# Calculated minimum direct gap and ionisation energy of single layers that contain tellurium

Below are minimum direct gap and ionisation energy of 8 single layers that contain tellurium, calculated with WC using Quantum ESPRESSO 7.5. The crystal structures were relaxed beforehand with PBE.

| crystal | minimum direct gap (eV) | ionisation energy (eV) |
|---|---|---|
| PtTe2 | 1.0 | 4.827 |
| BiSbTe2Se | 1.0 | 5.239 |
| GeTe | 0.9 | 4.307 |
| SbAsTe2Se | 0.9 | 4.996 |
| ScSbTe2Se | 0.9 | 5.203 |
| Bi3SbTe3Se3 | 0.8 | 5.401 |
| Bi3AsTe3Se3 | 0.8 | 5.432 |
| Sc4Te3Se3 | 0.7 | 5.527 |

At the top of the range in ionisation energy stands Sc4Te3Se3 with 5.527 eV. At the bottom stands GeTe with 4.307 eV. On the whole, minimum direct gap runs against ionisation energy: where the ionisation energy is higher, the minimum direct gap tends to be smaller. Compare BiSbTe2Se with GeTe. BiSbTe2Se has the higher ionisation energy, 5.239 eV against 4.307 eV, and still its minimum direct gap of 1.0 eV is larger than the 0.9 eV of GeTe. Averaged over the 3 crystals that contain bismuth, the ionisation energy is 5.357 eV. The remaining crystals average 4.972 eV.